## Films that contain chromium, calculated mean nearest-neighbour distance, net spin moment per atom and surface energy

The table lists 14 films that contain chromium with their mean nearest-neighbour distance, net spin moment per atom and surface energy, calculated with PBE in VASP.

```
crystal         crystal structure    film  mean nearest-neighbour distance (Å)  net moment per atom (μB)  surface energy (J/m²)
Zn2CrTe3(010)                Imm2   6.6 Å                               2.6334                       0.7                    0.3
CrTeC(100)                 Pmn2_1   6.8 Å                               1.9929                       0.7                    0.4
TiCrO4(010)                  Cmmm   9.7 Å                               1.8881                       0.3                    0.5
VCrO4(110)                 I4_1md   4.6 Å                               1.7734                       0.5                    0.5
NaCrSe2(11-20)               R-3m   7.6 Å                               2.5751                       0.8                    0.6
Cr2SbAs(11-20)              P-6m2   3.8 Å                               2.5333                       1.5                    0.6
CrNiTe2(010)                 Imm2  11.4 Å                               2.6264                       0.8                    0.6
CrSb2(010)                   Pnnm  10.3 Å                               2.7360                       1.1                    0.8
VCr2Te4(001)                 C2/m  12.3 Å                               2.6717                       1.3                    0.8
NbCrO4(110)                I4_1md   4.7 Å                               1.8677                       0.5                    0.9
CrAgO2(10-10)                R-3m   5.2 Å                               1.9237                       0.7                    1.3
YCrO3(100)                   Pnma   8.4 Å                               1.9978                       0.6                    1.4
NbCr3C4(100)                 C2/m  14.4 Å                               1.9719                       0.5                    2.4
Hf2CrN3(10-10)              P-3m1  11.0 Å                               2.0751                       0.2                    2.5
```

CrSb2(010) has the largest mean nearest-neighbour distance (2.7360 Å) and VCrO4(110) the smallest mean nearest-neighbour distance (1.7734 Å). A tendency is seen for the mean nearest-neighbour distance to be larger in crystals whose net spin moment per atom is larger. CrAgO2(10-10) and Hf2CrN3(10-10) run against this. CrAgO2(10-10) has the larger net spin moment per atom (0.7 μB against 0.2 μB), but its mean nearest-neighbour distance, 1.9237 Å, is smaller than the 2.0751 Å of Hf2CrN3(10-10).